**Table of crystals of two elements: maximum zone-centre phonon frequency without LO shift and density**

Calculated maximum zone-centre phonon frequency without LO shift and density are given for 8 crystals of two elements. The calculations were done with HSE06 in the unnamed plane-wave code.

| crystal | max. phonon at Γ, no LO shift (cm⁻¹) | density (g/cm³) |
|---|---|---|
| V3W (Fm-3m) | 281.79 | 10.2 |
| TiAu4 (I4/m) | 210.59 | 16.4 |
| Ta2S5 (Cmmm) | 407.29 | 5.0 |
| Ti2V (Cmcm) | 285.41 | 5.2 |
| TaO (rock salt) | 238.86 | 14.9 |
| Al5Ni (C2/m) | 377.17 | 3.6 |
| In3Ni2 (P-3m1) | 207.87 | 8.7 |
| NbRh3 (Cu3Au type) | 234.37 | 11.7 |

At the top of the range in density stands TiAu4, with 16.4 g/cm³. At the bottom stands Al5Ni, with 3.6 g/cm³. When the crystals are compared, a higher maximum zone-centre phonon frequency without LO shift is usually matched by a lower density. One exception is TaO compared with In3Ni2: TaO has the higher maximum zone-centre phonon frequency without LO shift of the two (238.86 cm⁻¹ against 207.87 cm⁻¹), yet its density is higher (14.9 g/cm³ against 8.7 g/cm³). For TiAu4, the maximum zone-centre phonon frequency without LO shift is 210.59 cm⁻¹, and for In3Ni2, 207.87 cm⁻¹. These are nearly the same. The density values, 16.4 g/cm³ and 8.7 g/cm³, are not.